Calculated density, mean nearest-neighbour distance and density of states near the Fermi level of crystals that contain aluminium

Calculations with PBE in VASP give the density, mean nearest-neighbour distance and density of states near the Fermi level for the 11 crystals that contain aluminium in the table below. The mean atomic mass is not a result of the calculations. It follows directly from the formula of each crystal.

| crystal | structure | density (g/cm³) | mean atomic mass (u) | mean nearest-neighbour distance (Å) | DOS within 0.2 eV of the Fermi level (states/eV per atom) |
|---|---|---|---|---|---|
| AlCo2Cu2 | I4/mmm | 7.8 | 54.4 | 2.464 | 1.0 |
| Al2Ge | CdI2 type | 4.0 | 42.2 | 2.841 | 0.4 |
| Al2CuRu3 | P-3m1 | 8.7 | 70.1 | 2.573 | 1.1 |
| AlCu2Ag | R-3m | 7.7 | 65.5 | 2.557 | 0.3 |
| Al3Ni2 | P-3m1 | 4.7 | 39.7 | 2.444 | 0.3 |
| AlCuSeO | R3m | 4.9 | 46.4 | 2.039 | 0.1 |
| SrNbAl2O6 | R32 | 5.2 | 33.0 | 1.969 | 0.5 |
| Li2AlAg | Heusler | 4.0 | 37.2 | 2.715 | 0.3 |
| AlNi3Bi | P-6m2 | 8.8 | 82.4 | 2.429 | 0.6 |
| Al5RhWMo | P4/mmm | 7.1 | 64.7 | 2.721 | 0.7 |
| AlGa | P-3m1 | 4.6 | 48.4 | 2.881 | 0.4 |

There is a tendency for the mean atomic mass and the density to rise together: crystals with a higher mean atomic mass usually have a higher density. One exception: Al2Ge has a higher mean atomic mass than SrNbAl2O6 (42.2 u against 33.0 u), while its density is lower (4.0 g/cm³ against 5.2 g/cm³). Density is mean atomic mass over volume per atom. In Al2Ge the atoms are heavier than in SrNbAl2O6, but they are also spread out more, 17.375 Å³ versus 10.508 Å³ per atom, and that is what makes Al2Ge the less dense crystal.